Here are 18 crystals that contain tellurium with their density of states near the Fermi level and maximum atomic spin moment. None of these numbers were measured. They come from LDA calculations run in FLEUR. These calculations start from structures that were already relaxed with rev-vdW-DF2. No calculation went into the mean atomic mass. The formula determines it.

```
crystal    structure  DOS within 0.2 eV of the Fermi level (states/eV per atom)  mean atomic mass (u)  max. spin moment of an atom (μB)
Cr2SbTe2    P6_3/mmc                                                        0.4                  96.2                               2.7
VMoTe2Se2       P3m1                                                        0.4                  93.3                               0.6
VGe2SbTe5       P3m1                                                        0.5                 106.2                               2.0
MnNiTe2          R3m                                                        0.5                  92.2                               3.0
CrTe2          P-3m1                                                        0.5                 102.4                               2.5
ReSnTe2S2      P-6m2                                                        0.6                 104.0                               0.0
TaFeTe4         P2/m                                                        0.6                 124.5                               0.7
VPtTe2Se2       P2/m                                                        0.6                 109.9                               1.3
FeTe          P4/nmm                                                        0.9                  91.7                               1.9
VTe2          P6_3mc                                                        0.9                 102.0                               0.2
Cr2TeSe         P4mm                                                        0.9                  77.6                               0.3
Fe2TeSe         P4mm                                                        0.9                  79.6                               1.6
V2SbTe2     P6_3/mmc                                                        0.9                  95.8                               1.0
FeTe       NiAs type                                                        0.9                  91.7                               1.5
NbFeTe2S2      P-6m2                                                        1.1                  78.0                               1.4
TaFeTe2S2      P-6m2                                                        1.1                  92.7                               1.4
FeTe       rock salt                                                        2.3                  91.7                               2.4
CeTe3           Cmcm                                                        2.8                 130.7                               0.7
```

At the top for maximum atomic spin moment stands MnNiTe2, with 3.0 μB. At the bottom stands ReSnTe2S2, with 0.0 μB. The density of states near the Fermi level and the maximum atomic spin moment vary here without a clear connection.